Below you'll find 13 crystals that contain yttrium with their density and volume per atom. These are calculated values. The method was r2SCAN, run in the unnamed code. The mean atomic mass is not a result of the calculations. It follows from the formula.

| crystal | mean atomic mass (u) | density (g/cm³) | volume per atom (Å³) |
|---|---|---|---|
| Sr3YSi8 (R32) | 48.0 | 3.530 | 22.60 |
| YSc3BN5 (R3m) | 30.5 | 4.673 | 10.82 |
| YScAg2S4 (Cmm2) | 59.7 | 4.823 | 20.56 |
| Y4AlGaN6 (Cm) | 44.7 | 4.840 | 15.33 |
| YSc2GaN4 (R3m) | 38.1 | 5.421 | 11.66 |
| YSc3InN5 (Imm2) | 40.9 | 5.515 | 12.30 |
| LaY2AlO6 (P3m1) | 44.0 | 5.573 | 13.10 |
| Y2Ga8Cu (P4/mmm) | 72.6 | 6.580 | 18.33 |
| Ba2YCu3O8 (P4/mmm) | 48.7 | 6.586 | 12.29 |
| YGa2N3 (Immm) | 45.1 | 6.624 | 11.30 |
| YAuSe2 (P3m1) | 111.0 | 6.730 | 27.38 |
| Y3Pd4 (R-3) | 98.9 | 7.980 | 20.58 |
| YZrHf2 (Pmm2) | 134.3 | 9.046 | 24.65 |

For density, YZrHf2 is at the top with 9.046 g/cm³. Sr3YSi8 is at the bottom with 3.530 g/cm³. Crystals with a higher density mostly have a higher mean atomic mass as well. It is a tendency, not a strict rule. YSc2GaN4 and Sr3YSi8 go against this. YSc2GaN4 has the higher density, 5.421 g/cm³ against 3.530 g/cm³. Yet its mean atomic mass is lower, 38.1 u against 48.0 u. Sr3YSi8 has the heavier atoms, yet it is the less dense of the two. Its atoms take up more room. The volume per atom is 22.60 Å³ for Sr3YSi8 and 11.66 Å³ for YSc2GaN4. Density is mean atomic mass over volume per atom, so the larger volume decides it. YGa2N3 has a density of 6.624 g/cm³ and YAuSe2 one of 6.730 g/cm³, nearly the same. The mean atomic mass is 45.1 u for YGa2N3 but 111.0 u for YAuSe2. The mean density is 5.108 g/cm³ for the 4 crystals that contain scandium. It is 6.388 g/cm³ for all others.